r2SCAN calculations in VASP supplied the refractive index at 193 nm, volume per atom and band gap of the 8 crystals that contain gallium in the following table.

| crystal | structure | refractive index at 193 nm | volume per atom (Å³) | band gap (eV) |
|---|---|---|---|---|
| Sc3GaN4 | P-43m | 2.38 | 13.768 | 2.397 |
| GaCd2AgO4 | Aem2 | 1.83 | 15.023 | 0.000 |
| Ga2InAgS4 | I4/m | 2.02 | 22.221 | 0.415 |
| GaInAu2S4 | I-42m | 2.21 | 22.593 | 0.000 |
| GaInS2 | I4/mcm | 1.83 | 22.913 | 0.000 |
| Li2AlGaSe4 | I-4 | 2.38 | 23.212 | 3.155 |
| AlGaTeS2 | Pmm2 | 2.23 | 25.826 | 2.616 |
| AlGa3Te2Se2S2 | P1 | 2.04 | 27.441 | 2.210 |

On the whole, the band gap is larger where the refractive index at 193 nm is higher. The tendency fails for GaInAu2S4 relative to Ga2InAgS4: the refractive index at 193 nm is higher for GaInAu2S4 (2.21, as against 2.02), whereas the band gap is smaller (0.000 eV, as against 0.415 eV). For GaInAu2S4 and AlGaTeS2 the refractive index at 193 nm is nearly equal (2.21, 2.23), while the band gap differs markedly (0.000 eV, 2.616 eV).